# Values of maximum zone-centre phonon frequency without LO shift and bulk modulus in a set of crystals that contain nickel

For 13 crystals that contain nickel, the maximum zone-centre phonon frequency without LO shift and bulk modulus were calculated with PET-OMat-S using UPET, and the results are collected below.

```
crystal     structure  max. phonon at Γ, no LO shift (cm⁻¹)  bulk modulus (GPa)
Ni3W4            Fmm2                                   256              242.07
Ta3Ni4            R-3                                   242              209.61
Co3Ni2Pd2         R3m                                   267              186.24
FeCoNi5Pt      P4/mmm                                   263              181.29
Co4NiPd3         Amm2                                   252              175.46
NbNiCu2         F-43m                                   233              169.54
Mn2NiCu           R3m                                   321              167.36
Ni3Ru2Si10     I4/mmm                                   380              158.57
Zn2Al3Ni5      P4/mmm                                   340              153.41
NiPd2PtSi2       P3m1                                   343              152.59
NiPtGe             Pm                                   294              149.67
Ti4NiP         P4/mcc                                   372              142.28
Al3NiCu3           Cm                                   371              131.27
```

The highest maximum zone-centre phonon frequency without LO shift in the table belongs to Ni3Ru2Si10 (380 cm⁻¹), the lowest maximum zone-centre phonon frequency without LO shift to NbNiCu2 (233 cm⁻¹). The maximum zone-centre phonon frequency without LO shift is usually lower where the bulk modulus is higher. Exceptions exist. One is Ni3W4, whose bulk modulus of 242.07 GPa is higher than the 169.54 GPa of NbNiCu2, while its maximum zone-centre phonon frequency without LO shift of 256 cm⁻¹ is higher than the 233 cm⁻¹ of NbNiCu2. Ni3Ru2Si10 and NiPtGe likewise deviate from the trend. With 158.57 GPa, the bulk modulus of Ni3Ru2Si10 is higher than the 149.67 GPa of NiPtGe, but the maximum zone-centre phonon frequency without LO shift of Ni3Ru2Si10 is higher: 380 cm⁻¹ against 294 cm⁻¹. For NbNiCu2 and Mn2NiCu, the bulk modulus is almost the same, 169.54 GPa and 167.36 GPa, whereas the maximum zone-centre phonon frequency without LO shift is clearly different, 233 cm⁻¹ and 321 cm⁻¹.